### Crystals of space group I4/mmm that contain arsenic, net spin moment per atom and lattice parameter a

Calculated values of the net spin moment per atom and lattice parameter a follow for 12 crystals of space group I4/mmm that contain arsenic. The method is PBE, and the program is VASP. The mean atomic mass requires no calculation beyond the formula.

| crystal | net moment per atom (μB) | a (Å) | mean atomic mass (u) |
|---|---|---|---|
| Ca2Co6As5 | 0.076 | 3.913 | 62.2 |
| KFe2As2 | 0.329 | 3.731 | 60.1 |
| CaMnBiAs | 0.000 | 4.333 | 94.7 |
| Ca2Mn6As5 | 0.979 | 3.862 | 60.3 |
| EuFe2As2 | 1.373 | 3.978 | 82.7 |
| Sc2Co3As4 | 0.000 | 3.839 | 62.9 |
| Ba2Co4Cu2As5 | 0.000 | 3.922 | 77.9 |
| Sr2Co6As5 | 0.039 | 3.851 | 69.5 |
| BaMn2As2 | 0.785 | 3.898 | 79.4 |
| Sr2Mn6As5 | 0.000 | 4.051 | 67.7 |
| EuNi2As2 | 1.361 | 4.109 | 83.8 |
| BaMnBiAs | 0.000 | 4.443 | 119.0 |

The lattice parameter a is almost equal for Ba2Co4Cu2As5 and BaMn2As2, at 3.922 Å and 3.898 Å. Their net spin moment per atom differs clearly: 0.000 μB against 0.785 μB. No clear connection between the lattice parameter a and the net spin moment per atom can be seen here. For the 4 crystals that contain cobalt, the net spin moment per atom averages 0.029 μB, compared with 0.603 μB for all others.